Gap between filled and empty levels and maximum atomic spin moment across a set of point defects in crystals that contain zinc

Using PBE0@PBE in GPAW 26.7.0, gap between filled and empty levels and maximum atomic spin moment were calculated for 9 point defects in crystals that contain zinc, and the table gives the results. All structures come from an earlier relaxation with PBEsol, a different method.

| crystal | crystal structure | defect | gap between filled and empty levels (eV) | max. spin moment of an atom (μB) |
|---|---|---|---|---|
| Mg2ZnO3 | C2/m | Au-doped, cell of 36 atoms | 2.52 | 0.472 |
| MgZnSiO4 | I2_12_12_1 | Si vacancy, cell of 27 atoms | 2.75 | 0.462 |
| ZnCl2 | I-42d | Au-doped, cell of 30 atoms | 2.24 | 0.417 |
| Mg3Zn2O5 | C2/m | Ag-doped, cell of 30 atoms | 2.15 | 0.398 |
| ZnBe3O4 | I-42m | Zn vacancy, +0.5% biaxial strain in the (001) plane, cell of 31 atoms | 2.69 | 0.287 |
| Li6ZnCl8 | Fm-3m | Cl interstitial, cell of 31 atoms | 2.36 | 0.259 |
| ZnSb2O4 | P4_2/mbc | Sn-doped, cell of 28 atoms | 1.65 | 0.201 |
| ZnGeO3 | R-3 | Zn-on-Ge antisite, cell of 40 atoms | 1.41 | 0.180 |
| Na2Zn2S3 | P2_1/c | Pb-doped, cell of 28 atoms | 1.75 | 0.178 |

Of the crystals in the table, Au-doped Mg2ZnO3 has the largest maximum atomic spin moment, 0.472 μB, and Pb-doped Na2Zn2S3 the smallest maximum atomic spin moment, 0.178 μB. A tendency is clear: where the maximum atomic spin moment is larger, the gap between filled and empty levels is mostly larger too. Compare Au-doped ZnCl2 with the Zn vacancy in ZnBe3O4: Au-doped ZnCl2 has the larger maximum atomic spin moment, 0.417 μB against 0.287 μB, and still its gap between filled and empty levels (2.24 eV) is smaller than that of the Zn vacancy in ZnBe3O4 (2.69 eV). The 3 crystals that contain magnesium have a mean maximum atomic spin moment of 0.444 μB, the others one of 0.254 μB.